### Computed formation energy, Debye temperature, lattice parameter b and longitudinal speed of sound of crystals of space group P-1

This file holds formation energy, Debye temperature, lattice parameter b and longitudinal speed of sound for 10 crystals of space group P-1. The values come from SevenNet-l3i5 calculations run in SevenNet.

```
crystal       formation energy (eV/atom)  elastic Debye temperature (K)  b (Å)  longitudinal speed of sound (km/s)
HfSi2SnO8                          -2.48                            651   5.33                                 7.5
ZrHfGe2O8                          -2.45                            573   5.55                                 7.1
Zr4TaNbW2C8                        -0.60                            569   6.45                                 7.1
HfTiTa4Nb2C8                       -0.72                            567   6.36                                 6.8
Hf2SiSnO8                          -2.73                            541   5.56                                 6.7
HfGeSn2O8                          -2.07                            524   5.69                                 6.6
Gd4Lu3ScO12                        -3.53                            398   5.88                                 5.3
Sr3Cu2PbO6                         -1.78                            355   7.13                                 4.9
ZrHf3O8                            -3.45                            315   6.38                                 4.9
NaSb3H2O9                          -1.24                            271   8.01                                 3.5
```

In most cases, the longitudinal speed of sound is higher where the Debye temperature is higher. This is a tendency, not a rule. 6 crystals in the table contain hafnium. Their mean longitudinal speed of sound is 6.6 km/s, against 5.2 km/s for the rest. The highest longitudinal speed of sound belongs to HfSi2SnO8 (7.5 km/s). The lowest longitudinal speed of sound belongs to NaSb3H2O9 (3.5 km/s).